Calculated electron affinity, ionisation energy and band gap of films with (010) faces

Here we have calculated the electron affinity, ionisation energy and band gap for 10 films with (010) faces, using revPBE+D3(BJ) as the method and CP2K 2026.2 as the program, and collected the results in a table. The geometry of each crystal was taken from a previous relaxation, which used PBEsol as its method.

| crystal | crystal structure | film | electron affinity (eV) | ionisation energy (eV) | band gap (eV) |
|---|---|---|---|---|---|
| GeTe2O6(010) | P2_1/c | 13.8 Å | 4.06 | 6.59 | 2.529 |
| SiGeSn(010) | Cm | 4.2 Å, H-capped | 2.98 | 4.98 | 1.995 |
| MgZnO2(010) | Pmc2_1 | 16.8 Å | 3.27 | 5.01 | 1.744 |
| GaAlP2(010) | Pmc2_1 | 20.0 Å | 3.67 | 5.39 | 1.721 |
| RbBSe3(010) | P2_1/c | 18.4 Å | 1.98 | 3.63 | 1.651 |
| AlIn4Sb2P3(010) | Cm | 4.3 Å | 3.61 | 5.19 | 1.587 |
| Ga2Se3(010) | – | 12 Å, Se at the surface | 3.92 | 5.27 | 1.344 |
| AlGaBP3(010) | Imm2 | 3.6 Å | 3.86 | 5.19 | 1.324 |
| Ga3InAs2P2(010) | Cm | 6.0 Å | 4.57 | 5.00 | 0.421 |
| CaMgSi(010) | Pnma | 8.8 Å | 3.08 | 3.43 | 0.348 |

- The electron affinity and the ionisation energy generally go up together here: where the electron affinity is larger, the ionisation energy is usually higher too.
- We should not expect the rule to hold for every pair. For Ga3InAs2P2(010) and GaAlP2(010), the electron affinity values are 4.57 eV and 3.67 eV, so Ga3InAs2P2(010) has the larger one, but the ionisation energy values are 5.00 eV and 5.39 eV, and the ionisation energy of Ga3InAs2P2(010) is lower.
- Reading down the column, we find that the ionisation energy is highest for GeTe2O6(010), at 6.59 eV, and lowest for CaMgSi(010), at 3.43 eV.